In the table that follows, 10 crystals that contain hydrogen are listed together with their minimum direct gaps. These values were not measured but calculated, with rSCAN in Quantum ESPRESSO 7.5. All structures used here had first been relaxed with r2SCAN. Unlike the other columns, the mean atomic mass was not calculated but taken from the chemical formula.

| crystal | minimum direct gap (eV) | mean atomic mass (u) |
|---|---|---|
| NaLi3H4 (Pmmm) | 4.1 | 6 |
| CaH2 (Pnma) | 4.2 | 14 |
| CaH2 (P6_3/mmc) | 2.9 | 14 |
| CaH2 (rutile) | 3.3 | 14 |
| Rb3SiH7 (P4/mbm) | 3.4 | 27 |
| K2PdH4 (I4/mmm) | 3.0 | 27 |
| LiAuH2S2 (Pm) | 1.0 | 45 |
| KAuH2S2 (Pm) | 1.6 | 50 |
| Cs3NaH4 (Pmmm) | 2.0 | 53 |
| RbAuH2S2 (Pm) | 1.5 | 58 |

The largest minimum direct gap in the table was that of CaH2 (Pnma), 4.2 eV, and the smallest was that of LiAuH2S2, 1.0 eV. As a tendency, the mean atomic mass decreased across the table as the minimum direct gap increased. This did not hold for Rb3SiH7 and CaH2 (P6_3/mmc). The minimum direct gap of Rb3SiH7 was larger (3.4 eV against 2.9 eV), while its mean atomic mass was higher (27 u against 14 u). Similarly, Cs3NaH4 showed a larger minimum direct gap than LiAuH2S2 (2.0 eV and 1.0 eV, respectively) and nevertheless a mean atomic mass that was higher (53 u and 45 u). It should be kept in mind that some of these crystals existed only on paper, and calculations of this kind did not establish whether each could be made.